### Calculated minimum direct gap, transverse speed of sound and Young's modulus of crystals of space group Pm

Set out below are the minimum direct gap, transverse speed of sound and Young's modulus of 8 crystals of space group Pm. Every value was calculated with tblite 0.8.0, using GFN1-xTB.

| crystal | minimum direct gap (eV) | transverse speed of sound (km/s) | Young's modulus (GPa) |
|---|---|---|---|
| Si5Ge6Sn | 0.4 | 3.0 | 91.6 |
| SiGe | 0.2 | 3.2 | 98.1 |
| ZrSi4GeN8 | 1.8 | 3.6 | 129.5 |
| HfSi5N8 | 1.8 | 3.6 | 147.3 |
| Si7Sn | 0.3 | 3.7 | 100.9 |
| Si5PbN8 | 2.2 | 3.8 | 164.2 |
| ZrSi5N8 | 1.6 | 3.9 | 141.2 |
| Si5SnN8 | 1.8 | 4.4 | 188.9 |

Of the crystals in the table, Si5SnN8 has the highest Young's modulus, at 188.9 GPa, and Si5Ge6Sn the lowest, at 91.6 GPa. A higher Young's modulus tends to accompany a higher transverse speed of sound in this table.

Compare HfSi5N8 with Si7Sn. With 147.3 GPa against 100.9 GPa, HfSi5N8 has a higher Young's modulus, yet its transverse speed of sound of 3.6 km/s is lower than the 3.7 km/s of Si7Sn. A mean Young's modulus of 154.2 GPa is found for the 5 crystals that contain nitrogen, and one of 96.9 GPa for the remaining crystals.